Unnamed-code calculations with PBE+D3(BJ) give the volume per atom, minimum optical phonon frequency and maximum zone-centre phonon frequency without LO shift of the 14 crystals that contain sulfur listed here.

| crystal | structure | volume per atom (Å³) | min. optical phonon at Γ (cm⁻¹) | max. phonon at Γ, no LO shift (cm⁻¹) |
|---|---|---|---|---|
| Ta2NiS5 | Cmcm | 18.9 | 41 | 398.46 |
| Lu2SeS2 | P-3m1 | 30.2 | -39 | 293.10 |
| SnS2 | P6_3mc | 22.6 | 29 | 350.25 |
| In4Se3S3 | P2/m | 24.1 | -103 | 273.82 |
| As4Te3S3 | R3m | 23.2 | 15 | 275.51 |
| Sb2S3 | C2/m | 23.9 | 40 | 316.35 |
| Ti2CS2 | I4/mmm | 16.6 | 146 | 584.05 |
| W4SeS7 | P3m1 | 17.7 | 20 | 435.14 |
| Zn3In2S6 | P3m1 | 21.3 | 30 | 385.63 |
| PtSnS4 | P-3m1 | 20.1 | 34 | 348.10 |
| MoSeS | P6_3mc | 18.4 | 33 | 437.52 |
| V2Se3S | P-3m1 | 18.5 | 17 | 391.92 |
| HfSnS4 | P2/m | 22.3 | 43 | 324.59 |
| VSn2S6 | P-3m1 | 20.6 | -155 | 372.28 |

Where the maximum zone-centre phonon frequency without LO shift is higher, the volume per atom is usually smaller. Compared with PtSnS4, Zn3In2S6 has a higher maximum zone-centre phonon frequency without LO shift, 385.63 cm⁻¹ against 348.10 cm⁻¹, but a larger volume per atom, 21.3 Å³ against 20.1 Å³. Among these crystals, Ti2CS2 shows the highest maximum zone-centre phonon frequency without LO shift and In4Se3S3 the lowest, with 584.05 cm⁻¹ and 273.82 cm⁻¹.

Phonon frequencies listed as negative are imaginary, so the structure in this form is not dynamically stable.